# Results for crystals of space group I-42d: lattice parameter a, minimum direct gap and density

We calculated the lattice parameter a, minimum direct gap and density of 7 crystals of space group I-42d with MS-PBEl, using VASP. The results are collected in the table. The column for mean atomic mass came from the formula alone, not from the calculations.

| crystal | mean atomic mass (u) | a (Å) | minimum direct gap (eV) | density (g/cm³) |
|---|---|---|---|---|
| GaCuS2 | 49.35 | 5.36 | 1.012 | 4.33 |
| CuBSe2 | 58.07 | 5.29 | 1.694 | 5.69 |
| LiGaSe2 | 58.65 | 5.92 | 2.516 | 4.05 |
| MgGeAs2 | 61.69 | 6.01 | 1.009 | 4.06 |
| GaCuSe2 | 72.80 | 5.63 | 0.272 | 5.45 |
| GaAgSe2 | 83.88 | 6.02 | 0.506 | 5.51 |
| AgInTe2 | 119.47 | 6.50 | 0.211 | 5.83 |

As a tendency, a larger minimum direct gap went with a lower mean atomic mass in this table. An exception to this was found in LiGaSe2 compared with GaCuS2: 2.516 eV against 1.012 eV for the minimum direct gap, which is larger for LiGaSe2, but 58.65 u against 49.35 u for the mean atomic mass, which is higher for LiGaSe2.